For 10 crystals that contain phosphorus, I calculated the band gaps with GLLB-SC in GPAW 26.7.0, and the results are in the table below. For the geometries, I used structures relaxed with PBEsol. Only the mean atomic mass is not a result of the calculations, since it follows from the formula.

| crystal | mean atomic mass (u) | band gap (eV) |
|---|---|---|
| Cd2PI (P3m1) | 95.7 | 0.79 |
| AlIn3As2P2 (Cm) | 72.9 | 1.37 |
| Ga8SbAs6P (Pmm2) | 72.5 | 0.85 |
| Al2In2As3P (Amm2) | 67.4 | 1.79 |
| Ga4As3P (Pc) | 66.8 | 1.45 |
| Al3SbP2 (I-4m2) | 44.1 | 1.85 |
| Cs2PNO6 (Pm) | 40.7 | 6.06 |
| Ca2PCl (P3m1) | 36.6 | 3.81 |
| B6PN5 (R3) | 13.8 | 5.51 |
| Li9P2N (R-3m) | 11.5 | 2.63 |

Where the band gap is larger, the mean atomic mass tends to be lower. Cs2PNO6 doesn't follow this. Its band gap is larger than that of Li9P2N (6.06 eV against 2.63 eV), yet its mean atomic mass, 40.7 u, is higher than the 11.5 u of Li9P2N. The largest band gap belongs to Cs2PNO6 (6.06 eV), while Cd2PI has the smallest (0.79 eV).